Below are the bulk modulus and elastic constant C33 for 7 crystals that contain zinc. All values are my own calculations, done with MACE-MPA-0 in MACE 0.3.16.

```
crystal             bulk modulus (GPa)  C33 (GPa)
RbScZnN2 (P-4m2)                 48.97       87.0
ZnBeSi2As4 (I-42m)               76.21      111.0
ZnSiBi2O6 (R3)                   94.37      135.4
ZnCu2SnO4 (I-4)                 103.98      129.7
Ca8ZnSnO10 (R-3m)               108.53      211.6
Hf4ZnPbC2 (P-6m2)               128.85      187.9
Mn6ZnHgCN (P4/mmm)              129.77      224.5
```

As a rule in this table, a higher elastic constant C33 goes together with a higher bulk modulus. I note ZnSiBi2O6 against ZnCu2SnO4 as an exception: the elastic constant C33 is 135.4 GPa vs. 129.7 GPa, so the elastic constant C33 of ZnSiBi2O6 is higher, while its bulk modulus, 94.37 GPa, is lower than the 103.98 GPa I get for ZnCu2SnO4. I get the highest bulk modulus for Mn6ZnHgCN, at 129.77 GPa, and the lowest bulk modulus for RbScZnN2, at 48.97 GPa.